The table below lists the density of states near the Fermi level and change in volume per atom of 11 point defects in crystals that contain carbon, as calculated with PBEsol in GPAW.

```
crystal  crystal structure                      defect  DOS within 0.4 eV of the Fermi level (states/eV per atom)  change in volume (%)
YC2                 I4/mmm  Zr-doped, cell of 24 atoms                                                      0.268                 -2.53
NbSi3C4               P3m1   V-doped, cell of 32 atoms                                                      0.259                 -1.37
ZrNbC2                R-3m  Mn-doped, cell of 28 atoms                                                      0.315                 -1.23
Zr3NbC4               R-3m  Ta-doped, cell of 32 atoms                                                      0.252                 -0.95
Ti2AlC            P6_3/mmc                      25% Zn                                                      0.483                 -0.42
Si4Ge3C                R3m   P-doped, cell of 32 atoms                                                      0.129                 -0.40
Si6Ge5C               P3m1   V-doped, cell of 36 atoms                                                      0.165                  0.23
Ge3C                 P-4m2   B-doped, cell of 32 atoms                                                      0.112                  0.64
Si8Ge7C               Amm2                    7.14% Sb                                                      0.080                  1.26
Si3GeC2               Imm2                       25% B                                                      0.077                  3.81
Si3C                   R3m  Sb-doped, cell of 28 atoms                                                      0.199                 10.09
```

The change in volume per atom ranges from -2.53 % for Zr-doped YC2 to 10.09 % for Sb-doped Si3C. On the whole, crystals with a larger change in volume per atom have a lower density of states near the Fermi level. One exception is Ti2AlC with 25% Zn. Its change in volume per atom of -0.42 % exceeds the -1.37 % of V-doped NbSi3C4, while its density of states near the Fermi level, at 0.483 states/eV per atom, is higher than that of V-doped NbSi3C4, at 0.259 states/eV per atom. Consider, too, Sb-doped Si3C and B-doped Ge3C. Here Sb-doped Si3C has the larger change in volume per atom, 10.09 % against 0.64 %, while its density of states near the Fermi level of 0.199 states/eV per atom is higher than that of B-doped Ge3C (0.112 states/eV per atom). If we separate the 6 crystals that contain silicon from the rest, we find a mean change in volume per atom of 2.27 % for them and of -0.90 % for the others.